Calculated substitution energy, change in volume per atom and distance to the site's neighbours for tantalum-doped crystals that contain carbon

The values below were calculated, not measured. They cover substitution energy, change in volume per atom and distance to the site's neighbours for 11 tantalum-doped crystals that contain carbon and were obtained with PBE in VASP.

```
crystal     crystal structure                      defect  substitution energy (eV)  change in volume (%)  mean distance to neighbours (Å)
TiSiC2                   P3m1  Ta-doped, cell of 36 atoms                       0.8                   0.6                             2.05
ZrSiC2                   P3m1  Ta-doped, cell of 32 atoms                       0.2                  −0.9                             2.06
TiNb3Mo2C3               P3m1  Ta-doped, cell of 36 atoms                       0.0                   0.3                             2.16
HfNb3Al2C2               P3m1  Ta-doped, cell of 32 atoms                       0.0                  −0.1                             2.18
Nb2C                CdI2 type  Ta-doped, cell of 27 atoms                      −0.1                  −0.1                             2.19
Zr4MoC5                  R-3m  Ta-doped, cell of 30 atoms                       0.4                  −0.8                             2.26
NbW2CN2                  P3m1  Ta-doped, cell of 24 atoms                       0.1                   0.0                             2.27
ZrHf3C4                  R-3m  Ta-doped, cell of 32 atoms                       0.3                  −0.8                             2.28
Zr3HfCN3                  R3m  Ta-doped, cell of 32 atoms                       1.1                  −0.9                             2.28
ZrHf2C3                 P-3m1  Ta-doped, cell of 24 atoms                       0.2                  −1.4                             2.28
ZrHf2BC2                 P3m1  Ta-doped, cell of 24 atoms                      −0.2                  −1.6                             2.32
```

The largest distance to the site's neighbours was found for Ta-doped ZrHf2BC2, at 2.32 Å. The smallest distance to the site's neighbours was that of Ta-doped TiSiC2, at 2.05 Å. Where the change in volume per atom was larger, the distance to the site's neighbours was mostly smaller. The comparison of Ta-doped NbW2CN2 with Ta-doped ZrSiC2 ran the other way. With 0.0 % against −0.9 %, Ta-doped NbW2CN2 had the larger change in volume per atom, yet its distance to the site's neighbours of 2.27 Å was larger than the 2.06 Å of Ta-doped ZrSiC2. Averaged over the 5 crystals that contain hafnium, the distance to the site's neighbours was 2.27 Å. For the rest it was 2.17 Å. Defect energies are for neutral defects, with atoms taken from or given to the pure elements.